VASP 6.6.1 calculations at the PBE+rVV10L level gave the volume per atom and minimum direct gap of 18 crystals that contain germanium shown in the table.

```
crystal       structure  volume per atom (Å³)  minimum direct gap (eV)
Si3Ge4Sn          P-43m                23.686                     0.16
SiGe        zinc blende                21.946                     1.36
SiGe               Ama2                21.720                     0.39
Ge4SnSeS4           R3m                21.558                     0.30
Si5Ge3             P3m1                21.489                     0.34
Zr3GeO8            C2/m                12.128                     2.17
Hf3GeO8            C2/m                11.853                     2.32
Hf2GeSnO8          Cmm2                11.829                     2.34
GeSn3O8            C2/m                11.743                     0.68
Ge3N4             I-43d                11.487                     1.70
ZrHfSiGeO8        I-4m2                11.428                     4.71
Ge2CO6               C2                11.331                     3.61
HfSiGe4N8           R3m                10.597                     1.53
ZnGeO3              R-3                10.314                     2.17
Si5GeN8             I-4                 9.997                     3.70
Si2GeSnO8          Cmm2                 9.444                     2.17
Si5GeN8           F-43m                 8.663                     3.49
Si3GeO8            C2/m                 8.383                     3.62
```

There is a tendency for the minimum direct gap to be smaller in crystals whose volume per atom is larger. Hf3GeO8 has a larger volume per atom than HfSiGe4N8 (11.853 Å³ against 10.597 Å³), but its minimum direct gap is larger (2.32 eV against 1.53 eV). ZrHfSiGeO8 and Si2GeSnO8 form another exception. Although ZrHfSiGeO8 has a larger volume per atom than Si2GeSnO8 (11.428 Å³ and 9.444 Å³), the minimum direct gap of ZrHfSiGeO8 (4.71 eV) is larger than that of Si2GeSnO8 (2.17 eV). Of the crystals in the table, 9 contain oxygen. Their mean volume per atom is 10.939 Å³, while that of the others is 16.794 Å³. The largest volume per atom in the table is that of Si3Ge4Sn, 23.686 Å³, and the smallest is that of Si3GeO8, 8.383 Å³.